# A survey of crystals that contain gallium: computed Young's modulus, bulk modulus, density and Debye temperature

The following table reports calculated values of the Young's modulus, bulk modulus, density and Debye temperature for 8 crystals that contain gallium, obtained at the BEEF-vdW level in VASP 6.6.1.

```
crystal,structure,Young's modulus (GPa),bulk modulus (GPa),density (g/cm³),elastic Debye temperature (K)
GaBAsP,R3m,167.5,91.3,4.421,504
AlGaIn2Sb4,P-4m2,54.6,38.9,4.980,213
Zn3GaN4,P-43m,113.0,130.4,5.421,402
Y3GaO,Pm-3m,119.6,84.1,5.581,350
YGaO3,cubic perovskite,254.5,181.7,6.044,601
GaFeCo2,Heusler,224.1,182.8,8.580,464
LuGaO3,cubic perovskite,250.0,184.2,8.634,499
AlGaIr2,P4/mmm,155.4,215.8,14.186,277
```

At one end of the range of densities stands AlGaIr2 with 14.186 g/cm³, at the other GaBAsP with 4.421 g/cm³. The data suggest that the bulk modulus is generally higher in crystals whose density is higher. One pair that goes against it is AlGaIn2Sb4 and GaBAsP. Although AlGaIn2Sb4 has the higher density, 4.980 g/cm³ compared with 4.421 g/cm³, its bulk modulus of 38.9 GPa is lower than the 91.3 GPa of GaBAsP.